### Calculated Fermi velocities for crystals of the NiAs type

The table below lists Fermi velocities for 10 crystals of the NiAs type, calculated with PBEsol in Elk. Unlike the other columns, the mean atomic mass was not calculated but derived from the formula.

```
crystal  mean Fermi velocity (×10⁵ m/s)  mean atomic mass (u)
CrN                                 3.6                 33.00
ZnSe                                3.5                 72.18
AuSn                               11.5                157.84
ZrN                                 4.6                 52.62
WN                                  8.0                 98.92
CuSn                               11.3                 91.13
CrP                                 3.5                 41.48
GePb                               10.4                139.91
GeTe                                6.8                100.11
ScTe                                3.4                 86.28
```

In general, the mean atomic mass is higher where the Fermi velocity is higher. Compared with ScTe, CrN has a higher Fermi velocity, 3.6 ×10⁵ m/s against 3.4 ×10⁵ m/s. Its mean atomic mass, however, is lower: 33.00 u against 86.28 u. The tendency is broken by CuSn and GeTe as well. The Fermi velocity is higher for CuSn (11.3 ×10⁵ m/s) than for GeTe (6.8 ×10⁵ m/s), while the mean atomic mass of CuSn (91.13 u) is lower than the mean atomic mass of GeTe (100.11 u). The Fermi velocity of AuSn is 11.5 ×10⁵ m/s and that of CuSn is 11.3 ×10⁵ m/s, almost equal. Their mean atomic mass, however, differs clearly: 157.84 u against 91.13 u.